**Calculated outward shift of the neighbours and maximum shift of a host atom of point defects in crystals that contain silicon**

Please find below the outward shift of the neighbours and maximum shift of a host atom of 7 point defects in crystals that contain silicon, which I calculated with Tersoff in LAMMPS.

```
crystal  crystal structure                                                                             defect  mean outward shift of neighbours (Å)  max. shift of a host atom (Å)
Si7C                  Amm2                                                 Si-on-C antisite, cell of 32 atoms                                   0.3                           0.38
Si2Ge                I-4m2                                        Si vacancy (next to 4 Si), cell of 29 atoms                                   0.2                           0.22
Si5Ge3                  Cm                                         Ge vacancy (site 2 of 3), cell of 31 atoms                                   0.2                           0.23
Si3Ge                   Cm                                         Si vacancy (site 4 of 9), cell of 23 atoms                                   0.1                           0.22
SiC                   Amm2  Si vacancy (next to 3 C), +3% biaxial strain in the (001) plane, cell of 31 atoms                                   0.1                           0.11
SiGe                  R-3m                                                Ge-on-Si antisite, cell of 64 atoms                                   0.0                           0.03
SiGe3                 P3m1                                  Si-on-Ge antisite (site 6 of 6), cell of 32 atoms                                   0.0                           0.03
```

Crystals with a larger maximum shift of a host atom tend, on the whole, to have a larger outward shift of the neighbours as well.